The following table gives calculated values for the mean nearest-neighbour distance and density of states near the Fermi level of 15 crystals of space group Fmmm. All values come from PBE calculations performed in GPAW.

```json
[
  {"crystal": "Ti2VSi6", "mean nearest-neighbour distance (Å)": 2.6031, "DOS within 0.2 eV of the Fermi level (states/eV per atom)": 0.66},
  {"crystal": "Ta2VSi6", "mean nearest-neighbour distance (Å)": 2.6305, "DOS within 0.2 eV of the Fermi level (states/eV per atom)": 0.34},
  {"crystal": "InTlAsCl", "mean nearest-neighbour distance (Å)": 2.8469, "DOS within 0.2 eV of the Fermi level (states/eV per atom)": 0.18},
  {"crystal": "AlGaCu", "mean nearest-neighbour distance (Å)": 2.5690, "DOS within 0.2 eV of the Fermi level (states/eV per atom)": 0.35},
  {"crystal": "AlInCu", "mean nearest-neighbour distance (Å)": 2.6787, "DOS within 0.2 eV of the Fermi level (states/eV per atom)": 0.37},
  {"crystal": "Ca2CdGe", "mean nearest-neighbour distance (Å)": 3.1827, "DOS within 0.2 eV of the Fermi level (states/eV per atom)": 0.35},
  {"crystal": "TaW2Si6", "mean nearest-neighbour distance (Å)": 2.6395, "DOS within 0.2 eV of the Fermi level (states/eV per atom)": 0.27},
  {"crystal": "MnCoB", "mean nearest-neighbour distance (Å)": 2.1365, "DOS within 0.2 eV of the Fermi level (states/eV per atom)": 0.82},
  {"crystal": "Hg2TeSe", "mean nearest-neighbour distance (Å)": 2.8689, "DOS within 0.2 eV of the Fermi level (states/eV per atom)": 0.49},
  {"crystal": "VW2Si6", "mean nearest-neighbour distance (Å)": 2.5961, "DOS within 0.2 eV of the Fermi level (states/eV per atom)": 0.32},
  {"crystal": "AlCuIr", "mean nearest-neighbour distance (Å)": 2.5212, "DOS within 0.2 eV of the Fermi level (states/eV per atom)": 0.49},
  {"crystal": "ZrTi2Sn2Pb2", "mean nearest-neighbour distance (Å)": 2.9569, "DOS within 0.2 eV of the Fermi level (states/eV per atom)": 0.80},
  {"crystal": "CaCo2CO", "mean nearest-neighbour distance (Å)": 2.0049, "DOS within 0.2 eV of the Fermi level (states/eV per atom)": 0.48},
  {"crystal": "InTlAsBr", "mean nearest-neighbour distance (Å)": 2.9017, "DOS within 0.2 eV of the Fermi level (states/eV per atom)": 0.17},
  {"crystal": "W2MoSi6", "mean nearest-neighbour distance (Å)": 2.6100, "DOS within 0.2 eV of the Fermi level (states/eV per atom)": 0.08}
]
```

The extremes of the mean nearest-neighbour distance in this set are Ca2CdGe, at 3.1827 Å, and CaCo2CO, at 2.0049 Å, the former being the largest and the latter the smallest. In these data the mean nearest-neighbour distance shows no consistent dependence on the density of states near the Fermi level. Calculations of this kind do not show whether all of these crystals can be made, and some of them exist only on paper.